Density and mean nearest-neighbour distance for a set of crystals of space group P3m1

The table lists the density and mean nearest-neighbour distance of 18 crystals of space group P3m1, calculated with r2SCAN+D3(BJ) in the unnamed code. The mean atomic mass is not a calculated result but follows from the formula.

```
crystal	density (g/cm³)	mean nearest-neighbour distance (Å)	mean atomic mass (u)
GaB5PN5	3.096	1.63	18.73
Si7SnC8	3.919	1.89	25.71
B5Sb3N8	4.711	1.77	33.21
MgZn2O3	4.811	1.96	33.84
NaTiWO4	7.052	2.06	45.53
ScInS3	3.505	2.46	51.19
NbMo3C2N2	8.700	2.16	54.10
Nb2SeS3	4.937	2.49	60.16
NbSn2SeS5	4.720	2.55	63.29
Ga2InAs2P	5.147	2.43	72.51
Zn4Te2SeS	5.349	2.46	78.47
ScInSe3	4.756	2.58	79.34
Ga4Te3Se	5.307	2.52	92.58
WMo2Te2Se2S2	7.257	2.55	94.78
Nb2W2Se7S	7.530	2.54	94.86
Y2Bi2NCl	7.295	2.82	107.54
ScInTe3	5.201	2.80	108.52
Pt4Te5S3	9.418	2.55	126.21
```

The mean nearest-neighbour distance ranges from 1.63 Å for GaB5PN5 to 2.82 Å for Y2Bi2NCl. As a rule, though with exceptions, the crystals with a higher mean atomic mass also have a larger mean nearest-neighbour distance. The tendency does not hold for Ga4Te3Se and NbSn2SeS5. The mean atomic mass of Ga4Te3Se is higher, 92.58 u against 63.29 u, but its mean nearest-neighbour distance, 2.52 Å, is smaller than that of NbSn2SeS5, 2.55 Å. In the series ScInS3 2.46 Å, ScInSe3 2.58 Å, ScInTe3 2.80 Å, one element is replaced by the next one down its group, and the mean nearest-neighbour distance rises at each step.